### Crystals of space group Amm2, calculated bulk modulus, volume per atom and Young's modulus

The table below lists bulk modulus, volume per atom and Young's modulus for 14 crystals of space group Amm2, calculated with PBE in the unnamed code.

| crystal | bulk modulus (GPa) | volume per atom (Å³) | Young's modulus (GPa) |
|---|---|---|---|
| Zn3CdSeS3 | 60 | 22.40 | 67.80 |
| KNaAu2S2 | 11 | 27.85 | 11.89 |
| GaInAs2 | 53 | 26.55 | 77.56 |
| Ba2TiSnO6 | 116 | 14.04 | 189.13 |
| ZrTi3O8 | 47 | 12.65 | 83.33 |
| ScNb2VB4 | 218 | 11.21 | 407.37 |
| Rb3KNi2O4 | 25 | 23.04 | 30.99 |
| Sr2ZrTiO6 | 123 | 13.65 | 135.60 |
| Si5Sn | 75 | 22.63 | 114.50 |
| Pd4Pt2Si2Ge | 160 | 15.03 | 117.13 |
| VW2N3 | 355 | 9.81 | 512.28 |
| IrMoO5 | 198 | 13.22 | 212.71 |
| Ba2HfTiO6 | 127 | 14.23 | 204.57 |
| Ta6CN5 | 300 | 11.63 | 450.13 |

Of all entries, KNaAu2S2 shows the largest volume per atom and VW2N3 the smallest: 27.85 Å³ against 9.81 Å³. In most pairs of crystals, the one with the larger volume per atom has the lower Young's modulus. An exception: Ba2HfTiO6 has a volume per atom of 14.23 Å³ against 12.65 Å³ for ZrTi3O8, so the larger value, but a Young's modulus of 204.57 GPa against 83.33 GPa, which is higher. With PBE, calculated volumes are usually a little too large, which makes the densities slightly too low.